## Results for elemental crystals: product of resistivity and mean free path, Fermi velocity, Drude plasma energy and density of states near the Fermi level

The table lists product of resistivity and mean free path, Fermi velocity, Drude plasma energy and density of states near the Fermi level for 7 elemental crystals, calculated with r2SCAN in VASP 6.6.1. All structures were first relaxed with PBEsol and then used as input.

| crystal | structure | resistivity × mean free path (×10⁻¹⁶ Ω m²) | mean Fermi velocity (×10⁵ m/s) | Drude plasma energy (eV) | DOS within 0.2 eV of the Fermi level (states/eV per atom) |
|---|---|---|---|---|---|
| V | bcc | 3.449 | 4.257 | 8.42 | 1.62 |
| Ru | fcc | 3.461 | 7.173 | 10.91 | 1.02 |
| Ir | fcc | 3.697 | 8.192 | 10.88 | 0.87 |
| Ta | bcc | 4.214 | 6.350 | 9.12 | 1.23 |
| Co | bcc | 4.257 | 4.946 | 8.92 | 0.95 |
| Co | fcc | 5.623 | 5.337 | 8.11 | 0.66 |
| Au | fcc | 8.377 | 14.365 | 9.25 | 0.26 |

Where the Fermi velocity is higher, the Drude plasma energy is usually higher too. Au and Ru do not follow this tendency. Au has the higher Fermi velocity (14.365 ×10⁵ m/s against 7.173 ×10⁵ m/s), but its Drude plasma energy is lower (9.25 eV against 10.91 eV). Averaged over the 3 entries that have the bcc structure, the Drude plasma energy is 8.82 eV, compared with 9.79 eV for the rest.